Computed band gaps for crystals of three elements

This report covers 15 crystals of three elements. Their band gaps were obtained from GLLB-SC calculations carried out in GPAW and are given in the following table. The structures used here were relaxed beforehand with PBEsol. It should be stated that the mean atomic mass follows from the formula alone and is not a calculated quantity.

| crystal | band gap (eV) | mean atomic mass (u) |
|---|---|---|
| Zn2PI (R3m) | 1.8 | 72.16 |
| LiNbO3 (R-3c) | 4.9 | 29.57 |
| Ga2SnO4 (Ama2) | 4.8 | 46.02 |
| AlCuO2 (P6_3/mmc) | 3.4 | 30.63 |
| CsPbI3 (I4/mcm) | 2.4 | 144.16 |
| YAgO2 (P6_3/mmc) | 4.4 | 57.19 |
| K2AuBi (Cmcm) | 2.2 | 121.04 |
| HfPtGe (half-Heusler) | 1.4 | 148.73 |
| SrZrO3 (R3m) | 6.6 | 45.37 |
| Zn3WN4 (P2_1) | 1.4 | 54.50 |
| ZnCd2Te3 (P3m1) | 1.4 | 112.17 |
| TaNbO5 (I4mm) | 3.3 | 50.55 |
| MgZn3O4 (Amm2) | 3.2 | 35.56 |
| OsAsS (P2_1/c) | 1.8 | 99.07 |
| ScBO3 (R-3c) | 7.9 | 20.75 |

A distinction can be drawn between the 8 crystals that contain oxygen, with a mean band gap of 4.8 eV, and the rest, with 1.8 eV. The table shows a tendency for the band gap to decrease as the mean atomic mass increases, though not without exceptions. CsPbI3 and Zn3WN4 form an exception: the higher mean atomic mass belongs to CsPbI3 (144.16 u, compared with 54.50 u), whereas its band gap (2.4 eV) is larger than that of Zn3WN4 (1.4 eV). Likewise, YAgO2 has a higher mean atomic mass than MgZn3O4 (57.19 u and 35.56 u, respectively), while the band gap of YAgO2, 4.4 eV, is larger than the value of 3.2 eV found for MgZn3O4.